## Point defects in crystals that contain rubidium: maximum atomic spin moment and maximum gap near the Fermi level

For 7 point defects in crystals that contain rubidium, maximum atomic spin moment and maximum gap near the Fermi level were calculated with PBE, using SIESTA 5.4.2. The table gives the results. The crystal structures were relaxed beforehand with PBEsol.

```
crystal   crystal structure                                                                     defect  max. spin moment of an atom (μB)  max. gap near the Fermi level (eV)
RbMnSb               P4/nmm  H interstitial, −1.5% biaxial strain in the (001) plane, cell of 25 atoms                             4.120                                 0.4
CsRb3H4               Pm-3m                        H vacancy (next to 2 Cs and 4 Rb), cell of 31 atoms                             0.135                                 2.1
Rb4TiSe4              P-43m                                               Rb vacancy, cell of 35 atoms                             0.259                                 2.2
RbF               rock salt                                                  S-doped, cell of 32 atoms                             0.796                                 4.1
RbBr              rock salt                                               Rb vacancy, cell of 31 atoms                             0.116                                 4.6
RbC2N3                 Pbcm                                               Rb vacancy, cell of 23 atoms                             0.099                                 5.0
Rb2MgF4              I4/mmm                                                 Na-doped, cell of 35 atoms                             0.125                                 6.5
```

Sorting by maximum gap near the Fermi level brings out an inverse trend. A larger maximum gap near the Fermi level generally means a smaller maximum atomic spin moment. The tendency does not always hold. For S-doped RbF, the maximum gap near the Fermi level is larger than for the H vacancy in CsRb3H4 (4.1 eV against 2.1 eV), and still its maximum atomic spin moment is larger (0.796 μB against 0.135 μB). 6.5 eV for Na-doped Rb2MgF4 is the largest maximum gap near the Fermi level listed. The smallest is 0.4 eV, for the H interstitial in RbMnSb.